The table lists the Young's modulus and longitudinal speed of sound of 12 crystals of three elements, calculated with SevenNet-0 in SevenNet.

| crystal | Young's modulus (GPa) | longitudinal speed of sound (km/s) |
|---|---|---|
| MgZr2O5 (Cmcm) | 145 | 7.013 |
| ScInN2 (Pmmn) | 208 | 6.544 |
| CeGeO4 (I4_1/a) | 139 | 5.884 |
| WSiC2 (Pmc2_1) | 194 | 5.867 |
| Ni3Si2Ge (Pm) | 93 | 5.662 |
| MgCo7O8 (P3m1) | 68 | 5.297 |
| Sc2TeO2 (I4/mmm) | 80 | 4.779 |
| Li7InO4 (C2/m) | 27 | 4.686 |
| MnCo2Pd5 (Cmmm) | 100 | 4.084 |
| LuAsS4 (I4_1/amd) | 42 | 3.828 |
| MgHg7O8 (P3m1) | 34 | 3.274 |
| In7Au4Sb (R3m) | 17 | 2.417 |

As a rule, where the longitudinal speed of sound is higher, the Young's modulus is higher too. One exception is MgCo7O8. Its longitudinal speed of sound is higher than that of MnCo2Pd5, 5.297 km/s against 4.084 km/s, but its Young's modulus is lower, 68 GPa against 100 GPa. The longitudinal speed of sound is highest for MgZr2O5 and lowest for In7Au4Sb, at 7.013 km/s and 2.417 km/s.